Density and lattice parameter a of crystals of space group P2_13 that contain silicon

We calculate the density and lattice parameter a of 8 crystals of space group P2_13 that contain silicon. We use r2SCAN and run the calculations in VASP. The table below shows the results. The formula fixes the mean atomic mass. The calculations do not produce it.

| crystal | density (g/cm³) | a (Å) | mean atomic mass (u) |
|---|---|---|---|
| FeSi | 6.522 | 4.4050 | 42.0 |
| NiSi | 6.473 | 4.4655 | 43.4 |
| CoSi | 6.861 | 4.3837 | 43.5 |
| MoSi | 7.175 | 4.8604 | 62.0 |
| RhSi | 8.458 | 4.6856 | 65.5 |
| PdSi | 7.868 | 4.8425 | 67.3 |
| IrSi | 13.740 | 4.7401 | 110.2 |
| PtSi | 12.343 | 4.9338 | 111.6 |

Crystals with a higher mean atomic mass mostly have a larger lattice parameter a as well. MoSi has a mean atomic mass of 62.0 u and a lattice parameter a of 4.8604 Å. IrSi has a higher mean atomic mass, 110.2 u. Its lattice parameter a, 4.7401 Å, is nonetheless smaller. This pair goes against the trend. Replace one element by the next one down its group: CoSi 4.3837 Å, RhSi 4.6856 Å, IrSi 4.7401 Å. The lattice parameter a increases at each step. PtSi has the largest lattice parameter a in the table, at 4.9338 Å. CoSi has the smallest, at 4.3837 Å.